Computed values of density of states near the Fermi level and Fermi velocity for crystals that contain nickel

Calculations with r2SCAN in VASP yield the density of states near the Fermi level and Fermi velocity of 12 crystals that contain nickel, which the table collects. Before these calculations, the structures were relaxed with PBE. The mean atomic mass is not a result of the calculations but follows directly from the formula.

| crystal | DOS within 0.2 eV of the Fermi level (states/eV per atom) | mean atomic mass (u) | mean Fermi velocity (×10⁵ m/s) |
|---|---|---|---|
| NiSi2 (fluorite) | 0.3 | 38 | 6.9 |
| MnNiAs (half-Heusler) | 0.3 | 63 | 6.6 |
| NiCu2Ru (R3m) | 0.9 | 72 | 3.5 |
| InCo2Ni (I4/mmm) | 0.7 | 73 | 3.7 |
| CoNiRu (Imm2) | 1.2 | 73 | 2.5 |
| ZnInNiSb (P3m1) | 0.4 | 90 | 8.0 |
| NiPtSi (half-Heusler) | 0.6 | 94 | 6.8 |
| In2NiSn (P3m1) | 0.5 | 102 | 7.2 |
| LaNiAg (P-6m2) | 0.7 | 102 | 3.7 |
| NiTe2 (CdI2 type) | 0.5 | 105 | 5.7 |
| NiPtRu2 (P2/m) | 1.4 | 114 | 3.2 |
| NiAu2Sn (F-43m) | 0.5 | 143 | 6.5 |

With 8.0 ×10⁵ m/s, ZnInNiSb has the highest Fermi velocity of all, while the Fermi velocity of CoNiRu, 2.5 ×10⁵ m/s, is the lowest in the table. A higher density of states near the Fermi level is, for the most part, accompanied by a lower Fermi velocity. Compare In2NiSn and MnNiAs: the first has the higher density of states near the Fermi level, 0.5 states/eV per atom against 0.3 states/eV per atom, but its Fermi velocity is higher, 7.2 ×10⁵ m/s against 6.6 ×10⁵ m/s. Among the crystals, 3 contain ruthenium. Their Fermi velocities average 3.1 ×10⁵ m/s, those of the others 6.1 ×10⁵ m/s.